Calculated width of the top valence band and density of crystals that contain niobium

The width of the top valence band and density of 7 crystals that contain niobium appear in the table that follows. They come from calculations with PBEsol, carried out in the unnamed code. We should add that the mean atomic mass comes from the formula of each crystal rather than from the calculations.

```
crystal,structure,top valence band width (eV),mean atomic mass (u),density (g/cm³)
AgNbO3,cubic perovskite,1.2,49.75,6.7
Ba2LaNbO6,C2/m,0.3,60.25,6.3
KNbO3,P4mm,1.4,36.00,4.7
LiNbO3,R-3c,0.4,29.57,4.6
Nb2O5,C2/m,1.0,37.97,4.5
LiNbO3,R-3,0.3,29.57,4.4
Mg2NbN3,C2/c,1.0,30.59,4.2
```

As a general tendency, where the density is higher, the mean atomic mass is higher too. This does not hold for every pair. Although the density of LiNbO3 (R-3c) (4.6 g/cm³) is higher than that of Mg2NbN3 (4.2 g/cm³), the mean atomic mass of LiNbO3 (R-3c) is lower: 29.57 u against 30.59 u. The atoms of Mg2NbN3 take up more room than those of LiNbO3 (R-3c), at 12.2 Å³ against 10.6 Å³. Because density is the mean atomic mass divided by the volume per atom, that is the whole reason Mg2NbN3 is the less dense, even though its atoms are heavier. Looking down the density column, the values run from 4.2 g/cm³ for Mg2NbN3 up to 6.7 g/cm³ for AgNbO3.